## Calculated minimum direct gap, volume per atom and formation energy for crystals that contain barium

Calculations with PBEsol in Quantum ESPRESSO provide the minimum direct gap, volume per atom and formation energy of the 11 crystals that contain barium compiled below. Mean atomic masses were determined from the formulas and are not computed results.

| crystal | mean atomic mass (u) | minimum direct gap (eV) | volume per atom (Å³) | formation energy (eV/atom) |
|---|---|---|---|---|
| Ba2In2HgO6 (R-3m) | 72.8 | 0.29 | 18.95 | −1.4491 |
| Ba2NbAlO6 (P4/mmm) | 49.1 | 0.79 | 12.77 | −3.0021 |
| BaSrTi2O6 (I4mm) | 41.7 | 1.84 | 12.29 | −3.2442 |
| BaCaS2 (R-3m) | 60.4 | 2.33 | 26.87 | −2.1374 |
| BaTi2PbO6 (R3m) | 53.6 | 2.46 | 12.49 | −2.8032 |
| BaTi2O5 (C2) | 39.1 | 2.61 | 12.59 | −3.2071 |
| Ba4HfO6 (R-3c) | 74.9 | 3.11 | 17.96 | −2.9549 |
| BaZrO3 (cubic perovskite) | 55.3 | 3.36 | 14.66 | −3.3721 |
| BaSrZrHfO6 (F-43m) | 59.1 | 3.42 | 14.24 | −3.4084 |
| BaCaI2F2 (R3m) | 78.2 | 3.45 | 28.88 | −2.8068 |
| BaCO3 (P6_3/mmc) | 39.5 | 4.28 | 13.86 | −2.2731 |

With 28.88 Å³, BaCaI2F2 shows the largest volume per atom of the crystals listed, whereas BaSrTi2O6 shows the smallest volume per atom, 12.29 Å³. In most cases, the volume per atom is larger where the mean atomic mass is higher. Comparing BaTi2PbO6 with BaCO3 gives a counterexample. The mean atomic mass of BaTi2PbO6 (53.6 u) exceeds that of BaCO3 (39.5 u), while the volume per atom of BaTi2PbO6 (12.49 Å³) is smaller than that of BaCO3 (13.86 Å³). Likewise, BaSrTi2O6 has a higher mean atomic mass than BaTi2O5 (41.7 u and 39.1 u, respectively), while the volume per atom of BaSrTi2O6 (12.29 Å³) is smaller than that of BaTi2O5 (12.59 Å³). The 3 crystals that contain titanium have a mean volume per atom of 12.46 Å³, the others one of 18.52 Å³.